PET-OMAD-S calculations in UPET 0.3.1 gave the Debye temperature, volume per atom, shear modulus and linear thermal expansion coefficient at 300 K listed here for 11 crystals that contain magnesium.

| crystal | elastic Debye temperature (K) | volume per atom (Å³) | shear modulus (GPa) | linear thermal expansion at 300 K (×10⁻⁶/K) |
|---|---|---|---|---|
| MgZn2Te3 (P3m1) | 204 | 29.7 | 18 | 8 |
| MgNi2Sn (Heusler) | 350 | 14.1 | 49 | 16 |
| KMgH3 (cubic perovskite) | 599 | 12.6 | 32 | 16 |
| MgCdO2 (P4/mmm) | 500 | 11.6 | 70 | 16 |
| Mg3ZnSe4 (Cm) | 229 | 25.2 | 15 | 5 |
| BaMg2BiAs (C2/m) | 239 | 29.8 | 27 | 16 |
| LiMg7 (P-6m2) | 401 | 21.9 | 19 | 27 |
| Mg5Cd (P-62m) | 304 | 21.5 | 20 | 26 |
| Mg2PI (R-3m) | 303 | 23.1 | 25 | 21 |
| Ba2Mg4Sb3As (Cm) | 251 | 30.3 | 25 | 14 |
| Mg4NiAg3Sb4 (P-43m) | 240 | 21.4 | 25 | 18 |

A tendency showed between Debye temperature and volume per atom: as one rose, the other mostly fell. Ba2Mg4Sb3As and Mg3ZnSe4 did not fit the tendency. Ba2Mg4Sb3As had the higher Debye temperature, 251 K against 229 K, and still the larger volume per atom, 30.3 Å³ against 25.2 Å³. Likewise, LiMg7 had a higher Debye temperature than Mg4NiAg3Sb4 (401 K against 240 K), while the volume per atom of LiMg7 (21.9 Å³) was larger than that of Mg4NiAg3Sb4 (21.4 Å³). Of the crystals listed, KMgH3 had the highest Debye temperature, 599 K, and MgZn2Te3 the lowest Debye temperature, 204 K. The Debye temperature was almost equal for BaMg2BiAs and Mg4NiAg3Sb4, at 239 K and 240 K, while the volume per atom differed clearly, at 29.8 Å³ and 21.4 Å³.